### Density and maximum zone-centre phonon frequency without LO shift for a set of crystals that contain molybdenum

Below you will find 19 crystals that contain molybdenum, together with their density and maximum zone-centre phonon frequency without LO shift. These numbers were calculated using MACE and MACE-MPA-0. The mean atomic mass is included for comparison. It follows from the formula rather than from the calculations.

| crystal | density (g/cm³) | max. phonon at Γ, no LO shift (cm⁻¹) | mean atomic mass (u) |
|---|---|---|---|
| AlOs2Mo (Heusler) | 14.71 | 257.7 | 125.85 |
| MoP (WC type) | 7.43 | 229.5 | 63.46 |
| NbMoN2 (Pmm2) | 8.60 | 554.3 | 54.22 |
| MoSi4C5 (P3m1) | 4.06 | 836.0 | 26.83 |
| W2MoSi6 (C2/m) | 8.62 | 397.0 | 70.24 |
| WMoSi4 (I4_1/amd) | 8.02 | 402.6 | 65.36 |
| Hf2TiMoSi4 (Pmm2) | 7.77 | 326.4 | 76.64 |
| TiCo2Mo (Cmmm) | 8.28 | 238.7 | 65.42 |
| SrCaMoO4 (I4mm) | 4.80 | 630.6 | 41.09 |
| MoB2 (P6/mmm) | 7.41 | 768.3 | 39.19 |
| CrMoN2 (P4/mmm) | 7.64 | 348.6 | 43.99 |
| Ca2ZnMoO6 (I4/m) | 4.61 | 785.6 | 33.75 |
| Zr2VMoN4 (P4mm) | 7.12 | 579.4 | 48.17 |
| RuMoN2 (P-3m1) | 9.50 | 473.3 | 56.26 |
| NbNiMo2 (Heusler) | 9.48 | 184.1 | 85.87 |
| Cr4MoN5 (R-3m) | 6.84 | 459.6 | 37.40 |
| AlNi2Mo (Heusler) | 7.73 | 264.9 | 60.08 |
| Ti3Al2Mo3C4 (P3m1) | 5.99 | 662.4 | 44.45 |
| Nb2Mo3 (C2/m) | 9.49 | 241.8 | 94.73 |

Of the crystals in the table, AlOs2Mo has the highest density, at 14.71 g/cm³, and MoSi4C5 has the lowest, at 4.06 g/cm³. There is a tendency here: the higher the density, the higher the mean atomic mass. It does not hold for every pair. Compare RuMoN2 with Hf2TiMoSi4. Although RuMoN2 has the higher density of the two (9.50 g/cm³ and 7.77 g/cm³), its mean atomic mass of 56.26 u is lower than the 76.64 u of Hf2TiMoSi4. Why is Hf2TiMoSi4 less dense than RuMoN2 when its atoms are heavier? Its volume per atom is 16.38 Å³, against 9.83 Å³ for RuMoN2. Density is the mean atomic mass divided by the volume per atom, so the extra room more than makes up for the extra mass. We see this again for NbMoN2 and MoP. Here NbMoN2 has the higher density, 8.60 g/cm³ compared with 7.43 g/cm³ for MoP. Even so, its mean atomic mass is lower, at 54.22 u as opposed to 63.46 u. You might expect the heavier atoms of MoP to make it denser than NbMoN2. It is less dense, however, because its volume per atom is larger (14.19 Å³ against 10.47 Å³). Density is mean atomic mass over volume per atom, so the larger volume wins.

These results do not show whether each crystal can be made in practice, and some of them are known only on paper.